The table lists the Debye temperature and elastic constant C44 of 13 crystals that contain sulfur, calculated with PBEsol in VASP 6.6.1.

| crystal | elastic Debye temperature (K) | C44 (GPa) |
|---|---|---|
| TiS (WC type) | 667 | 160 |
| Pb3Se2S (P-3m1) | 214 | 49 |
| MgPbSeS (R3m) | 268 | 42 |
| Zn4CdSe3S2 (I-4m2) | 273 | 36 |
| Cd3SnS4 (P4/mmm) | 293 | 28 |
| Zn3CdS4 (P3m1) | 306 | 23 |
| SnS (WC type) | 196 | 21 |
| Na2S (antifluorite) | 362 | 18 |
| ZnHg2Te2S (P3m1) | 164 | 14 |
| Cd4HgSe4S (R3m) | 176 | 13 |
| Cs2HgS (Heusler) | 122 | 12 |
| Hg3Te2S (P3m1) | 139 | 12 |
| Au2S (Pn-3m) | 70 | 4 |

A tendency is seen for the Debye temperature to be higher where the elastic constant C44 is higher. An exception to this tendency is Pb3Se2S: its elastic constant C44 is higher than that of Na2S (49 GPa against 18 GPa), yet its Debye temperature is lower (214 K against 362 K). Of all entries, TiS has the highest elastic constant C44, at 160 GPa, and Au2S the lowest, at 4 GPa.